### A survey of Young's modulus, Poisson's ratio and density in crystals that contain tin

Listed below are 15 crystals that contain tin together with their Young's modulus, Poisson's ratio and density, as calculated with SevenNet-l3i5 in SevenNet.

\begin{tabular}{lrrrr}
\hline
crystal & structure & Young's modulus (GPa) & Poisson's ratio & density (g/cm³) \\
\hline
CoRu2Sn & Heusler & 103.71 & 0.422 & 10.8 \\
Fe2NiSn & F-43m & 51.05 & 0.442 & 8.9 \\
Ag3AuSn4 & Cmce & 27.80 & 0.426 & 8.7 \\
FePdSn2 & P6/mmm & 74.90 & 0.374 & 8.3 \\
FeCoSn2 & P6/mmm & 104.79 & 0.345 & 8.3 \\
Ca3Hf4SnO12 & Im-3 & 214.26 & 0.286 & 7.1 \\
Ba3Ru2SnO9 & Cmmm & 192.14 & 0.292 & 7.0 \\
In2CdSnO6 & P-6m2 & 75.34 & 0.388 & 6.5 \\
NaInSnO4 & Pmc2\_1 & 120.26 & 0.252 & 5.8 \\
Cd3SnS4 & Cmmm & 59.54 & 0.350 & 5.6 \\
Mg4SnPbO8 & F-43m & 132.74 & 0.318 & 5.4 \\
MoSnTe2S2 & Imm2 & 17.06 & 0.324 & 5.2 \\
Mg2Sn2SeS3 & Cm & 47.26 & 0.255 & 4.2 \\
Si5Ge6Sn & P3m1 & 78.10 & 0.309 & 4.1 \\
SnSiO4 & P2 & 41.94 & 0.200 & 3.7 \\
\hline
\end{tabular}

Crystals with a higher density mostly show a higher Poisson's ratio too, even if a few do not follow this pattern. The tendency breaks down for Ca3Hf4SnO12 and Cd3SnS4: Ca3Hf4SnO12 has the higher density of the two (7.1 g/cm³ against 5.6 g/cm³), yet its Poisson's ratio (0.286) is lower than that of Cd3SnS4 (0.350). For NaInSnO4 and Si5Ge6Sn, the density values are 5.8 g/cm³ and 4.1 g/cm³, respectively, so NaInSnO4 has the higher density. Its Poisson's ratio of 0.252 is nevertheless lower than the 0.309 of Si5Ge6Sn, which again goes against the tendency. If we separate out the 3 crystals that contain iron, their mean density comes to 8.5 g/cm³, while the rest average 6.2 g/cm³.